The following table holds the maximum gap near the Fermi level, substitution energy and change in volume per atom of 9 selenium-doped crystals. All values come from calculations with r2SCAN in GPAW.

| crystal | crystal structure | defect | max. gap near the Fermi level (eV) | substitution energy (eV) | change in volume (%) |
|---|---|---|---|---|---|
| ZrSO | P4/nmm | Se-doped, cell of 24 atoms | 1.170 | 0.7 | 1.13 |
| SiC | P6_3mc | Se-doped, cell of 32 atoms | 0.934 | 6.6 | 2.87 |
| B5As2P3 | Imm2 | Se-doped, cell of 30 atoms | 1.117 | 2.5 | 1.26 |
| B2PN | P-4m2 | Se-doped, cell of 32 atoms | 0.678 | 2.9 | 1.36 |
| Pb3TeS2 | P-3m1 | Se-doped, cell of 24 atoms | 0.497 | -0.4 | -1.33 |
| CdGeP2 | I-42d | Se-doped, cell of 32 atoms | 0.668 | 2.6 | 1.72 |
| ZrSn3S8 | R-3m | Se-doped, cell of 24 atoms | 0.958 | 0.2 | 0.94 |
| CdHgS2 | R3m | Se-doped, cell of 28 atoms | 0.531 | 0.1 | 0.90 |
| Ca2AsCl | P3m1 | Se-doped, cell of 36 atoms | 2.110 | 1.8 | -0.06 |

The change in volume per atom is largest for Se-doped SiC, at 2.87 %, and smallest for Se-doped Pb3TeS2, at -1.33 %. The substitution energy and the change in volume per atom tend to move together: where the substitution energy is higher, the change in volume per atom is usually larger too. A case that does not fit is the comparison of Se-doped Ca2AsCl (substitution energy 1.8 eV, change in volume per atom -0.06 %) with Se-doped ZrSn3S8 (substitution energy 0.2 eV, change in volume per atom 0.94 %), where the higher substitution energy is accompanied by a smaller change in volume per atom. The defect energies refer to neutral defects, with atoms exchanged with the pure elements.